Calculated lattice parameter a and maximum zone-centre phonon frequency without LO shift for crystals of the Cu3Au type that contain gold

All values in this table were calculated with PBEsol, using VASP. It covers the lattice parameter a and maximum zone-centre phonon frequency without LO shift of 9 crystals of the Cu3Au type that contain gold.

\begin{tabular}{lrr}
\hline
crystal & a (Å) & max. phonon at Γ, no LO shift (cm⁻¹) \\
\hline
Au3Pb & 4.278 & 111.96 \\
Au3Sn & 4.200 & 125.70 \\
GaAu3 & 4.060 & 140.53 \\
Au3Pd & 4.028 & 173.74 \\
AuPt3 & 3.955 & 186.49 \\
Co3Au & 3.642 & 238.29 \\
Ni3Au & 3.639 & 255.99 \\
Fe3Au & 3.702 & 270.39 \\
LiAu3 & 3.983 & 303.58 \\
\hline
\end{tabular}

A larger lattice parameter a mostly went together with a lower maximum zone-centre phonon frequency without LO shift. LiAu3 and Co3Au went against this trend. LiAu3 had the larger lattice parameter a of the two (3.983 Å against 3.642 Å), yet its maximum zone-centre phonon frequency without LO shift was higher: 303.58 cm⁻¹ against 238.29 cm⁻¹. LiAu3 came out with the highest maximum zone-centre phonon frequency without LO shift, 303.58 cm⁻¹. At the other end, Au3Pb gave 111.96 cm⁻¹.